Results for crystals of space group Pm: static permittivity, electronic permittivity, mean nearest-neighbour distance and formation energy

Calculated values of static permittivity, electronic permittivity, mean nearest-neighbour distance and formation energy follow for 15 crystals of space group Pm. Method: r2SCAN. Program: unnamed code.

```
crystal      static relative permittivity  electronic relative permittivity  mean nearest-neighbour distance (Å)  formation energy (eV/atom)
Li2YSbTe3Se                          46.2                             10.06                               2.8199                      -1.105
ZrSi7C8                              12.4                              8.13                               1.8951                      -0.234
Al7GaP8                               9.8                              7.61                               2.3682                      -0.713
Si7PbC8                              11.1                              7.41                               1.8964                      -0.031
Al2Cu2S3O                            13.0                              6.75                               2.0953                      -1.093
Si7GeC8                              10.1                              6.74                               1.8872                      -0.266
Bi4IBr3O4                            26.9                              6.02                               2.4725                      -1.167
Ge2SnN4                              11.4                              5.33                               1.8748                       0.041
Si3CN4                                8.5                              5.19                               1.6343                      -0.472
ScAl2GaN4                            10.0                              5.11                               1.9160                      -1.383
Si5SnN8                               8.9                              4.29                               1.7477                      -0.936
Si5GeN8                               7.9                              4.12                               1.7367                      -1.086
Ba4ClF7                              11.9                              2.45                               2.6207                      -3.941
Ca4ClF7                               8.0                              2.29                               2.2921                      -3.952
Mg4ClF7                               4.2                              1.98                               2.0339                      -3.489
```

As a rule, though with exceptions, a crystal with a higher static permittivity here also has a higher electronic permittivity. Not every pair follows the tendency. Ba4ClF7 has a higher static permittivity than Al7GaP8 (11.9 and 9.8), but its electronic permittivity is lower (2.45 and 7.61). Of the crystals listed, Li2YSbTe3Se has the highest static permittivity (46.2). The lowest belongs to Mg4ClF7 (4.2).